**Crystals that contain tantalum: net spin moment per atom, degree of spin polarisation near the Fermi level and density of states near the Fermi level**

Here are 6 crystals that contain tantalum with their net spin moment per atom, degree of spin polarisation near the Fermi level and density of states near the Fermi level. The values come from LDA calculations run in SIESTA. These runs start from structures that PBEsol had already relaxed. The mean atomic mass is simply taken from each formula and isn't part of the calculated results.

| crystal | structure | net moment per atom (μB) | degree of spin polarisation (%) | mean atomic mass (u) | DOS within 0.2 eV of the Fermi level (states/eV per atom) |
|---|---|---|---|---|---|
| TaAl2Co | I4/mmm | 0.03 | 5 | 73.46 | 1.09 |
| SrCaTaRuO6 | F-43m | 0.04 | 14 | 50.57 | 0.42 |
| Ba2TaRuO6 | P4/mmm | 0.08 | 15 | 65.27 | 0.36 |
| TaFePb2O6 | P4/mmm | 0.36 | 51 | 74.72 | 0.31 |
| TaCoNiRu | F-43m | 0.46 | 78 | 99.91 | 1.03 |
| TaCo7 | P4/mmm | 1.02 | 39 | 74.19 | 1.21 |

The density of states near the Fermi level runs from 0.31 states/eV per atom for TaFePb2O6 up to 1.21 states/eV per atom for TaCo7. Net spin moment per atom and density of states near the Fermi level show no clear connection in this set of crystals.